# Calculated band gap, electron affinity and ionisation energy of films that contain sulfur

Below are the band gap, electron affinity and ionisation energy of 9 films that contain sulfur. All values come from calculations with HSE06 in VASP 6.6.1. The crystal structures were relaxed beforehand with r2SCAN.

| crystal | crystal structure | film | band gap (eV) | electron affinity (eV) | ionisation energy (eV) |
|---|---|---|---|---|---|
| Zn4SeS3(11-20) | P3m1 | 7.7 Å | 3.656 | 3.06 | 6.715 |
| NaYbS2(11-20) | R-3m | 3.9 Å | 4.045 | 2.35 | 6.398 |
| Zr2HfS6(11-20) | P-3m1 | 7.0 Å | 1.903 | 4.44 | 6.340 |
| MnZnS2(11-20) | P3m1 | 3.8 Å | 3.121 | 3.20 | 6.323 |
| CdHgSeS(11-20) | P3m1 | 6.4 Å | 2.346 | 3.97 | 6.321 |
| Cd2TeS(11-20) | R3m | 4.4 Å | 2.931 | 3.29 | 6.218 |
| PtS(101) | P4_2/mmc | 9.0 Å | 1.246 | 4.87 | 6.112 |
| CuInS2(110) | I-42d | 5.8 Å | 1.954 | 3.99 | 5.942 |
| Pb4Te2SeS(010) | C2/m | 8.8 Å | 1.649 | 3.43 | 5.081 |

As a tendency, a larger electron affinity goes with a smaller band gap. A few crystals may depart from it. An exception can be seen in CuInS2(110) and Pb4Te2SeS(010). With an electron affinity of 3.99 eV against 3.43 eV, CuInS2(110) has the larger electron affinity, and still its band gap is larger: 1.954 eV against 1.649 eV for Pb4Te2SeS(010). Of the crystals in the table, PtS(101) has the largest electron affinity (4.87 eV) and NaYbS2(11-20) has the smallest electron affinity (2.35 eV).